Calculated maximum gap near the Fermi level and change in volume per atom for point defects in crystals that contain selenium

The table below covers 15 point defects in crystals that contain selenium. The maximum gap near the Fermi level and change in volume per atom in it were calculated with PBEsol, using VASP 6.6.1.

\begin{tabular}{lrrrr}
\hline
crystal & crystal structure & defect & max. gap near the Fermi level (eV) & change in volume (\%) \\
\hline
MgSe & wurtzite & 4.17\% S & 2.54 & -0.626 \\
Zn3CdSeS3 & R3m & Bi-doped, cell of 32 atoms & 1.44 & 1.903 \\
Zn2SeS & P6\_3mc & 12.5\% P & 1.39 & 0.008 \\
Zn6TeSeS4 & R3 & Ag-doped, cell of 24 atoms & 1.38 & 0.797 \\
Al2Se3 & R3 & Sb-doped, cell of 40 atoms & 1.24 & 2.129 \\
ZnSe & wurtzite & I-doped, +2\% biaxial strain in the (0001) plane, cell of 36 atoms & 1.20 & 0.787 \\
Zn5TeSe2S2 & I-4m2 & 10\% Al & 0.98 & 1.121 \\
ZnCd5Se2S4 & Cm & Br-doped, cell of 24 atoms & 0.81 & 3.387 \\
MgSc2Se4 & I4\_1/amd & P-doped, cell of 28 atoms & 0.80 & -0.678 \\
ZnCdSe2 & P3m1 & Br-doped, cell of 36 atoms & 0.67 & 1.540 \\
AlGaAg2Se4 & I-4 & Hg-doped, cell of 32 atoms & 0.57 & 1.379 \\
Cd4SeS3 & P3m1 & 6.25\% Au & 0.53 & -0.844 \\
Cd2SeS & P3m1 & As-doped, cell of 36 atoms & 0.40 & -0.182 \\
ZnCd7Se8 & P3m1 & Al-doped, cell of 48 atoms & 0.32 & -0.160 \\
Ge2SnTe2Se & P3m1 & I-doped, cell of 24 atoms & 0.23 & 0.866 \\
\hline
\end{tabular}

Among these crystals, MgSe with 4.17% S has the largest maximum gap near the Fermi level, 2.54 eV, while I-doped Ge2SnTe2Se has the smallest, 0.23 eV. If you try to match change in volume per atom against maximum gap near the Fermi level, nothing systematic comes out here.